## Calculated mean nearest-neighbour distance, ionisation energy and surface energy for films that contain mercury

This covers 6 films that contain mercury. For each one the table gives mean nearest-neighbour distance, ionisation energy and surface energy, calculated with LDA in the unnamed code.

```
crystal             crystal structure   film  mean nearest-neighbour distance (Å)  ionisation energy (eV)  surface energy (J/m²)
ZnHg2Te3(010)                    Imm2  6.7 Å                               2.6494                    5.11                    0.3
Zn2CdHg2Te5(010)                   Cm  4.4 Å                               2.6054                    5.32                    0.3
Hg2AsI(11-20)                     R3m  4.4 Å                               2.5700                    5.81                    0.2
Be2Cd2HgTe5(11-20)                R3m  6.4 Å                               2.5554                    5.44                    0.3
Mg2CdHg2Te3S2(010)                 Cm  4.4 Å                               2.5289                    5.87                    0.3
Cd2HgSeS2(010)                     Cm  4.1 Å                               2.4442                    5.84                    0.4
```

The highest ionisation energy in the table belongs to Mg2CdHg2Te3S2(010) (5.87 eV). The lowest belongs to ZnHg2Te3(010) (5.11 eV). Mean nearest-neighbour distance and ionisation energy tend to go opposite ways. Where the mean nearest-neighbour distance is larger, the ionisation energy is usually lower. Be2Cd2HgTe5(11-20) and Hg2AsI(11-20) are a counterexample. With 2.5700 Å against 2.5554 Å, Hg2AsI(11-20) has the larger mean nearest-neighbour distance. But its ionisation energy is higher: 5.81 eV, against 5.44 eV for Be2Cd2HgTe5(11-20).